### Table of electron affinity and band gap for films that contain bismuth

Calculated electron affinity and band gap of 9 films that contain bismuth (r2SCAN, the unnamed code). Structures were relaxed beforehand with PBEsol.

| crystal | crystal structure | film | electron affinity (eV) | band gap (eV) |
|---|---|---|---|---|
| Bi2SeO2(100) | I4/mmm | 3.9 Å | 3.3 | 1.9 |
| AlBiO3(11-20) | R3c | 8.0 Å | 3.3 | 2.5 |
| In2Ag3BiO6(010) | C2/m | 5.1 Å | 3.5 | 1.4 |
| CuBiTeO(100) | P4/nmm | 8.0 Å | 3.6 | 0.2 |
| Ge2BiSbTe5(010) | Cm | 6.1 Å | 3.8 | 0.7 |
| Ga2In2BiP3(010) | Cm | 10.2 Å | 4.0 | 0.9 |
| In5Bi2P3(100) | I-4m2 | 8.8 Å | 4.1 | 0.4 |
| CuBiS2(100) | Pnma | 15.4 Å | 4.2 | 0.4 |
| GeBi2Te2Se2(10-11) | R-3m | 3.6 Å | 4.2 | 0.3 |

As the band gap rises, the electron affinity mostly falls. Compared with CuBiTeO(100), In5Bi2P3(100) has the larger band gap (0.4 eV against 0.2 eV), yet its electron affinity of 4.1 eV is larger than the 3.6 eV of CuBiTeO(100).